# Band gap, density of states at the Fermi level, mean nearest-neighbour distance and layer spacing for a set of sheets that contain selenium

For each of 8 sheets that contain selenium the table gives band gap, density of states at the Fermi level, mean nearest-neighbour distance and layer spacing from PBE+D3(BJ) calculations run in the unnamed plane-wave code.

\begin{tabular}{lrrrrr}
\hline
crystal & form & band gap (eV) & DOS at the Fermi level (states/eV per atom) & mean nearest-neighbour distance (Å) & layer spacing (Å) \\
\hline
NbSeS & 3 layers & 0.0 & 1.0 & 2.5103 & 6.167 \\
TaSe2 & 5 layers & 0.0 & 0.9 & 2.5951 & 6.354 \\
TaSnSe4 & 4 layers & 0.0 & 0.5 & 2.6144 & 5.932 \\
HfTeSe & 5 layers & 0.0 & 0.2 & 2.7367 & 6.387 \\
TiSnSe2S2 & 4 layers & 0.0 & 0.2 & 2.5048 & 5.913 \\
PtSe2 & 3 layers & 0.0 & 0.2 & 2.5204 & 4.908 \\
GaSbTeSe2 & 2 layers & 0.0 & 0.2 & 2.7621 & 9.465 \\
ZrTiSe4 & 2 layers & 0.0 & 0.2 & 2.5866 & 5.988 \\
\hline
\end{tabular}

In this table, a larger mean nearest-neighbour distance usually comes with a larger layer spacing. An exception: TaSnSe4 has a larger mean nearest-neighbour distance than NbSeS (2.6144 Å against 2.5103 Å), yet its layer spacing is smaller (5.932 Å against 6.167 Å).